Listed here are 16 selenium vacancies in crystals that contain selenium together with their gap between filled and empty levels and defect formation energy, which were computed with rev-vdW-DF2 using VASP 6.6.1.

```
crystal      crystal structure                                                                 defect  gap between filled and empty levels (eV)  defect formation energy (eV)
SiSe2                     Ibam  Se vacancy, +1.5% biaxial strain in the (100) plane, cell of 35 atoms                                     1.479                         2.078
WMoSe4                   P-6m2                             Se vacancy (next to 3 W), cell of 23 atoms                                     0.582                         3.090
WSeS                        Pm                             Se vacancy (site 4 of 4), cell of 23 atoms                                     0.553                         2.712
CdPbSe2                   P3m1                             Se vacancy (site 2 of 4), cell of 31 atoms                                     0.524                         2.293
WMo3Se4S4                   Pm                             Se vacancy (site 4 of 4), cell of 23 atoms                                     0.513                         2.728
W4Te3Se5                    Pm                             Se vacancy (site 1 of 5), cell of 23 atoms                                     0.487                         3.452
InSe                  P6_3/mmc                                           Se vacancy, cell of 31 atoms                                     0.342                         2.210
In2TeSe                   P3m1                             Se vacancy (site 2 of 2), cell of 31 atoms                                     0.134                         2.484
Sn2SeS3                   P3m1                                           Se vacancy, cell of 23 atoms                                     0.099                         1.229
Ga2TeSe                 P6_3mc                                           Se vacancy, cell of 31 atoms                                     0.084                         2.908
GeSb2Te2Se2                R3m                            Se vacancy (next to 3 Sb), cell of 27 atoms                                     0.072                         1.515
MoTeSe                   P-6m2                                           Se vacancy, cell of 23 atoms                                     0.041                         3.419
WMoTeSe3                  P3m1                             Se vacancy (site 1 of 3), cell of 23 atoms                                     0.017                         3.259
Ge2SnTe2Se                P3m1                                           Se vacancy, cell of 23 atoms                                     0.000                         2.359
WMo3Te5Se3                P3m1                             Se vacancy (site 3 of 3), cell of 35 atoms                                     0.000                         3.171
Mo2TeSeS2                 P3m1                                           Se vacancy, cell of 23 atoms                                     0.000                         3.014
```

Within this set, knowing the defect formation energy of a crystal says little about its gap between filled and empty levels. The defect formation energy ranges from 1.229 eV for the Se vacancy in Sn2SeS3 up to 3.452 eV for the Se vacancy in W4Te3Se5. For the 6 crystals that contain molybdenum, the mean defect formation energy comes to 3.114 eV, and for the others to 2.324 eV.